**Density, formation energy and volume per atom for crystals that contain tellurium**

Set: 9 crystals that contain tellurium. Quantities: density, formation energy and volume per atom. Source: PBE calculations in VASP.

```
crystal       structure  density (g/cm³)  formation energy (eV/atom)  volume per atom (Å³)
CdSn2Te2Se       P2_1/m            6.345                       -0.33                29.836
Pd4Te7S              R3            7.740                       -0.26                24.151
CrNiTe2            Imm2            7.478                       -0.08                20.312
Hg4SnTeSe4          R3m            8.709                       -0.12                26.017
MoTe2O9           P-3m1            4.951                       -1.08                13.839
Ge2Sn2TeSeS2       Pmm2            5.227                       -0.23                25.945
Ca2Hg2TeC           P-6            6.992                        0.02                24.578
AlAuTeS             R3m            5.859                       -0.35                27.180
Cu2SnTe3             Cc            5.869                       -0.14                29.642
```

The volume per atom spans from 13.839 Å³ for MoTe2O9 to 29.836 Å³ for CdSn2Te2Se. The formation energy and the volume per atom show no clear relation in this table. The 4 crystals that contain tin have a mean volume per atom of 27.860 Å³. The rest average 22.012 Å³.